**Calculated formation energy, density and net spin moment per atom across crystals that contain lead**

We run Quantum ESPRESSO 7.5 with PBEsol on 6 crystals that contain lead and report their calculated formation energy, density and net spin moment per atom in the table.

```
crystal               formation energy (eV/atom)  density (g/cm³)  net moment per atom (μB)
CoCu2PbSe4 (I-42m)                       -0.1521            6.574                      0.26
MnPb2S3 (C2/m)                           -0.4889            7.051                      0.00
VPbSeO2 (P4/mmm)                         -1.2370            7.954                      0.21
BaRu2PbO6 (P4_2/mcm)                     -1.4300            8.608                      0.31
ZrRuPb2O6 (P4/mmm)                       -1.7173            8.867                      0.13
TiMnPb2O6 (Fm-3m)                        -1.9520            8.844                      0.30
```

Where the formation energy is higher, the density is usually lower. An exception is ZrRuPb2O6, whose formation energy of -1.7173 eV/atom is higher than that of TiMnPb2O6 (-1.9520 eV/atom), while its density, 8.867 g/cm³, is higher than that of TiMnPb2O6, 8.844 g/cm³. The formation energy ranges from -1.9520 eV/atom for TiMnPb2O6 to -0.1521 eV/atom for CoCu2PbSe4. Some of these crystals exist only on paper, and calculations like these do not reveal whether every one of them can be made.